## Crystals that contain indium: elastic constant C44 and mean nearest-neighbour distance

Calculations with PET-OMat-S+D3(BJ), performed in UPET, provide the elastic constant C44 and mean nearest-neighbour distance of 10 crystals that contain indium, which are shown in the table.

| crystal | structure | C44 (GPa) | mean nearest-neighbour distance (Å) |
|---|---|---|---|
| InTe | P6_3/mmc | 9.4 | 2.8218 |
| In4SeS3 | P3m1 | 9.6 | 2.5672 |
| In2Se2S | P-3m1 | 10.4 | 2.6867 |
| InS | P6_3/mmc | 10.8 | 2.5345 |
| GaInTeSe | R3m | 11.9 | 2.6517 |
| InAgCl4 | R-3m | 17.8 | 2.4798 |
| InF3 | R-3c | 37.4 | 2.1021 |
| GaIn2B3P3N3 | P31m | 57.5 | 1.8018 |
| YIn5N6 | P-3m1 | 82.1 | 2.3511 |
| YScInN3 | P3m1 | 86.0 | 2.3129 |

Crystals with a larger mean nearest-neighbour distance tend to have a lower elastic constant C44, although the relation is not strict. A case that does not fit is that of YIn5N6 and InF3. The mean nearest-neighbour distance is 2.3511 Å for YIn5N6 and 2.1021 Å for InF3, and the elastic constant C44 is 82.1 GPa and 37.4 GPa, so the crystal with the larger mean nearest-neighbour distance here has the higher elastic constant C44. YScInN3 also departs from the tendency. Its mean nearest-neighbour distance of 2.3129 Å is larger than the 1.8018 Å of GaIn2B3P3N3, yet its elastic constant C44, 86.0 GPa, is higher than that of GaIn2B3P3N3, which is 57.5 GPa. The elastic constant C44 ranges from 9.4 GPa for InTe to 86.0 GPa for YScInN3. If the table is divided into the 3 crystals that contain nitrogen and the others, the mean elastic constant C44 of the two groups is 75.2 GPa and 15.3 GPa respectively.